**Crystals of four elements: computed density and formation energy**

The table below lists density and formation energy for 18 crystals of four elements, all calculated with r2SCAN+rVV10 in VASP 6.6.1.

| crystal | density (g/cm³) | formation energy (eV/atom) |
|---|---|---|
| Ta2NbVC4 (Pmm2) | 10.768 | -0.66 |
| Ba2HfTaO6 (Fm-3m) | 8.678 | -3.52 |
| CsNaTa2O6 (Amm2) | 7.757 | -2.84 |
| WMoTe2S2 (P-6m2) | 7.688 | -0.48 |
| HfTaSe3S (P3m1) | 7.564 | -1.29 |
| ScGeBi3Te7 (P3m1) | 6.948 | -0.46 |
| PbSbAsO6 (P312) | 6.800 | -1.57 |
| Ge2BiSbTe5 (R3m) | 6.599 | -0.11 |
| InGe2SbTe5 (P3m1) | 6.380 | -0.15 |
| Sc3Ge2BiTe8 (Pm) | 5.894 | -0.79 |
| HfSi4Ge2C3 (R3m) | 5.620 | 0.04 |
| InBAsN (P3m1) | 5.525 | -0.10 |
| AlIn2SbAs2 (Imm2) | 5.152 | -0.32 |
| ZnSnTeSe (P-6m2) | 4.714 | -0.22 |
| YScAl2N4 (Pmmm) | 4.606 | -1.50 |
| Mg2ZnGe3O6 (Pm) | 4.580 | -1.74 |
| TiSn2Se2S4 (Cm) | 4.556 | -0.81 |
| YPbPI2 (P-6m2) | 4.487 | -0.75 |

We could not find any clear link between density and formation energy in these results. Of all the crystals listed, Ta2NbVC4 has the highest density (10.768 g/cm³) and YPbPI2 the lowest (4.487 g/cm³). As usual with this kind of calculation, it is not clear that every crystal here can be made. Some exist only on paper.